**A table of density of states near the Fermi level, mean nearest-neighbour distance and formation energy for crystals of space group F-43m**

For 8 crystals of space group F-43m, the density of states near the Fermi level, mean nearest-neighbour distance and formation energy given below were calculated with PBEsol in Quantum ESPRESSO 7.5.

```
crystal   DOS within 0.2 eV of the Fermi level (states/eV per atom)  mean nearest-neighbour distance (Å)  formation energy (eV/atom)
KNaWCl6                                                         1.0                                 2.58                      -1.287
LiZnPtSn                                                        0.3                                 2.73                      -0.528
AgPd2Sn                                                         0.4                                 2.77                      -0.297
Na2HgSn                                                         0.2                                 3.12                      -0.242
Li2InNi                                                         0.5                                 2.65                      -0.201
Mg2CdPb                                                         0.4                                 3.14                       0.020
NiAg2Sn                                                         0.4                                 2.75                       0.029
Zn4GaRe                                                         0.6                                 2.57                       0.309
```

Across the table, the density of states near the Fermi level varies without evident dependence on the formation energy.